**Calculated volume per atom, band gap on the k-point mesh and maximum atomic spin moment for crystals of space group P6_3/mmc**

Calculations with PBE+U in VASP supplied the volume per atom, band gap on the k-point mesh and maximum atomic spin moment for the 15 crystals of space group P6_3/mmc listed here. A gap below 0.1 eV counts as zero. Mean atomic masses follow from the chemical formulas and are therefore not computed quantities. It should be kept in mind that such calculations say nothing about whether every one of these crystals can be synthesised. Some are known only as theoretical structures.

| crystal | volume per atom (Å³) | mean atomic mass (u) | gap on the k-point mesh (eV) | max. spin moment of an atom (μB) |
|---|---|---|---|---|
| Cs2KCo3F9 | 15.9 | 43.5 | 3.03 | 2.82 |
| GdNi2Ge | 15.8 | 86.8 | 0.00 | 6.94 |
| Mn5InO7 | 13.4 | 38.6 | 0.00 | 4.57 |
| CsEuI3 | 53.1 | 133.1 | 2.40 | 6.74 |
| GdLu2Fe7Si2 | 14.9 | 79.5 | 0.00 | 7.07 |
| Gd3Y2Zn2 | 27.8 | 111.5 | 0.00 | 7.08 |
| Ni2CuAgO4 | 11.5 | 44.1 | 0.00 | 1.55 |
| Gd2Ga3Ir | 19.4 | 119.3 | 0.00 | 6.99 |
| Mn2CrGaO5 | 12.3 | 34.6 | 0.00 | 4.55 |
| Mg4ScCrO7 | 12.0 | 23.6 | 0.00 | 3.00 |
| Ba3NiRu2O9 | 13.8 | 54.5 | 0.54 | 1.78 |
| Gd2Al3Ni | 19.4 | 75.7 | 0.00 | 7.04 |
| Mn4CrGaO7 | 12.7 | 34.9 | 0.56 | 4.56 |
| Mn4GaFeO7 | 12.8 | 35.2 | 0.00 | 4.56 |
| LiCr2AgO4 | 11.9 | 35.3 | 2.14 | 2.98 |

The largest maximum atomic spin moment in the table belongs to Gd3Y2Zn2 (7.08 μB), the smallest to Ni2CuAgO4 (1.55 μB). Broadly speaking, volume per atom and maximum atomic spin moment increase together in this table. The trend fails for Cs2KCo3F9 against Mn4CrGaO7: Cs2KCo3F9 leads in volume per atom (15.9 Å³ against 12.7 Å³), but its maximum atomic spin moment is smaller (2.82 μB against 4.56 μB). A further departure from the trend concerns CsEuI3 and GdLu2Fe7Si2. Although the volume per atom of CsEuI3 is larger, at 53.1 Å³ compared with 14.9 Å³, its maximum atomic spin moment is smaller, with 6.74 μB against 7.07 μB for GdLu2Fe7Si2. Those 5 crystals that contain gadolinium average 7.02 μB in maximum atomic spin moment, while the remaining ones average 3.71 μB. Although their volumes per atom are almost equal (15.9 Å³ for Cs2KCo3F9, 15.8 Å³ for GdNi2Ge), the two differ markedly in maximum atomic spin moment, at 2.82 μB and 6.94 μB.